## Table: band gap and effective hole mass for crystals of two elements

Below are 9 crystals of two elements with their band gap and effective hole mass, as calculated in GPAW 26.7.0 with GLLB-SC. The crystal structures had been relaxed with PBE before these calculations. The mean atomic mass is not a calculated result. It follows directly from the formula.

\begin{tabular}{lrrr}
\hline
crystal & band gap (eV) & hole mass (mₑ) & mean atomic mass (u) \\
\hline
MgF2 (rutile) & 12.5 & 1.21 & 21 \\
Y2O3 (R-3c) & 8.1 & 2.55 & 45 \\
CaO (rock salt) & 7.3 & 1.14 & 28 \\
GeO2 (P4\_12\_12) & 6.1 & 3.21 & 35 \\
Al4C3 (R-3m) & 2.7 & 0.79 & 21 \\
AlAs (zinc blende) & 2.6 & 0.28 & 51 \\
Hf3N4 (Fd-3m) & 2.5 & 0.87 & 84 \\
NaS (P-62m) & 2.2 & 1.22 & 28 \\
HgSe (P3\_221) & 2.0 & 3.00 & 140 \\
\hline
\end{tabular}

Of all crystals in the table, GeO2 has the largest effective hole mass (3.21 mₑ) and AlAs the smallest effective hole mass (0.28 mₑ). Sorting by mean atomic mass does not bring the effective hole mass into any recognisable order. The 3 crystals that contain oxygen have a mean effective hole mass of 2.30 mₑ, the others one of 1.23 mₑ.